### Ionisation energy, electron affinity and minimum direct gap of films with (100) faces

This table gives calculated values of ionisation energy, electron affinity and minimum direct gap for 18 films with (100) faces. The calculations were done with PBE in GPAW 26.7.0. The crystal structures used here had already been relaxed with PBEsol, which is a different method.

```
crystal         crystal structure             film  ionisation energy (eV)  electron affinity (eV)  minimum direct gap (eV)
GeO2(100)                P4_12_12            7.4 Å                   7.505                     4.8                    2.737
CdSO4(100)                 Pmn2_1           16.3 Å                   7.457                     4.5                    3.321
ZrSiO4(100)                 I-4m2            3.7 Å                   7.307                     3.5                    4.068
LiGeBO4(100)                  I-4           11.3 Å                   7.182                     3.6                    3.629
AlGaO3(100)                  C2/m           17.7 Å                   7.043                     3.8                    3.381
GaAlP2(100)                Pmn2_1            7.7 Å                   5.636                     3.7                    1.945
AlGa2P3(100)                 Imm2            5.8 Å                   5.448                     5.0                    0.706
Al2InAsP2(100)               Imm2            8.0 Å                   5.328                     4.0                    1.616
Hg3SeS2(100)                I-4m2            4.2 Å                   5.297                     4.0                    1.300
MgZnHgTe3(100)               Imm2            8.9 Å                   5.229                     3.8                    1.396
AlGa2P2N(100)                Imm2            7.2 Å                   5.078                     4.6                    0.511
GaInAs2(100)               Pmn2_1            4.2 Å                   5.055                     3.4                    1.672
Y2Si3N4O3(100)            P-42_1m            3.8 Å                   4.974                     2.4                    2.622
MgSiN2(100)                Pna2_1           13.2 Å                   4.796                     2.5                    2.384
AlIn4Sb5(100)                Imm2            4.6 Å                   4.675                     3.5                    1.315
Te8S(100)                      C2           14.7 Å                   4.535                     4.0                    0.526
Si3Ge2Sn(100)                Imm2  8.0 Å, H-capped                   4.427                     3.5                    0.881
Ga2InSb3(100)                Imm2            8.8 Å                   4.381                     3.7                    0.770
```

There is a tendency here: the larger the minimum direct gap, the higher the ionisation energy. It does not hold for every pair. Compared with AlGa2P3(100), MgSiN2(100) has the larger minimum direct gap (2.384 eV against 0.706 eV), yet its ionisation energy of 4.796 eV is lower than the 5.448 eV of AlGa2P3(100). The same thing happens with Y2Si3N4O3(100) and Al2InAsP2(100). Although Y2Si3N4O3(100) has a larger minimum direct gap than Al2InAsP2(100) (2.622 eV versus 1.616 eV), its ionisation energy is lower (4.974 eV versus 5.328 eV). If we pick out the 6 crystals that contain oxygen, their average minimum direct gap is 3.293 eV. For the others, it is 1.252 eV.